The table below lists the mean nearest-neighbour distance and surface energy of 11 films with (110) faces. All values were calculated with r2SCAN in GPAW.

```
crystal	crystal structure	film	mean nearest-neighbour distance (Å)	surface energy (J/m²)
SrB6(110)	Pm-3m	5.9 Å	1.854	2.9
VCoSi(110)	half-Heusler	9.5 Å	2.272	2.9
HfO2(110)	P4_2/mnm	3.5 Å	2.046	2.3
TaP(110)	I4_1md	4.7 Å	2.484	2.1
ZnRu2Ge(110)	P4/mmm	4.2 Å	2.580	1.9
CdO(110)	rock salt	5.0 Å	2.302	1.6
CaSe(110)	rock salt	10.4 Å	2.901	0.9
AlAs(110)	zinc blende	4.0 Å	2.385	0.7
Li(110)	bcc	14.6 Å	2.949	0.5
In2Ge(110)	antifluorite	9.5 Å	2.907	0.4
SrCaTe2(110)	P4/mmm	9.7 Å	3.221	0.3
```

- Comparing any two crystals in the table, the one with the larger mean nearest-neighbour distance will usually have the lower surface energy. This is a general pattern rather than a rule without exceptions.
- We can see an exception when we compare TaP(110) with CdO(110). TaP(110) has the larger mean nearest-neighbour distance (2.484 Å against 2.302 Å), and yet its surface energy of 2.1 J/m² is higher than the 1.6 J/m² of CdO(110).
- For VCoSi(110) the mean nearest-neighbour distance is 2.272 Å, and for CdO(110) it is 2.302 Å, which is very close. The surface energy of the two is not close at all: 2.9 J/m² compared with 1.6 J/m².